# Films that contain calcium: calculated ionisation energy, electron affinity and band gap

We report the ionisation energy, electron affinity and band gap of 10 films that contain calcium, calculated at the PBE0@PBE level with GPAW 26.7.0. We used structures previously relaxed at the PBEsol level.

```
crystal          crystal structure    film  ionisation energy (eV)  electron affinity (eV)  band gap (eV)
CaSO4(110)                   F-43m   6.0 Å                   9.174                     1.5          7.638
CaLiAlF6(11-20)               P312   5.0 Å                  10.556                     1.4          9.129
Ca2ZrSnS6(010)              P2_1/c   7.0 Å                   6.871                     4.0          2.889
Ca2OsH6(111)                 Fm-3m  12.4 Å                   5.096                     0.6          4.521
CaH2(010)                     Pnma   5.3 Å                   5.300                     0.6          4.734
Ca2BrCl3(11-20)              P-6m2  11.8 Å                   7.551                     1.4          6.132
CaF2(001)                     Pnma  10.4 Å                   9.922                     0.7          9.268
CaZnF4(010)                   Cmmm   3.5 Å                   8.912                     2.2          6.701
Ca4SiGe(101)                P4/mmm   4.1 Å                   3.283                     1.7          1.546
CaMg2Bi2(0001)               P-3m1   7.6 Å                   4.541                     2.6          1.909
```

The band gap and the ionisation energy broadly rise together: where the band gap is larger, the ionisation energy is mostly higher. Compare Ca2OsH6(111) and Ca2ZrSnS6(010): the band gap is larger for Ca2OsH6(111) (4.521 eV against 2.889 eV), while the ionisation energy of Ca2OsH6(111) is lower (5.096 eV against 6.871 eV). For the 3 crystals that contain fluorine, the band gap averages 8.366 eV. The other crystals average 4.196 eV.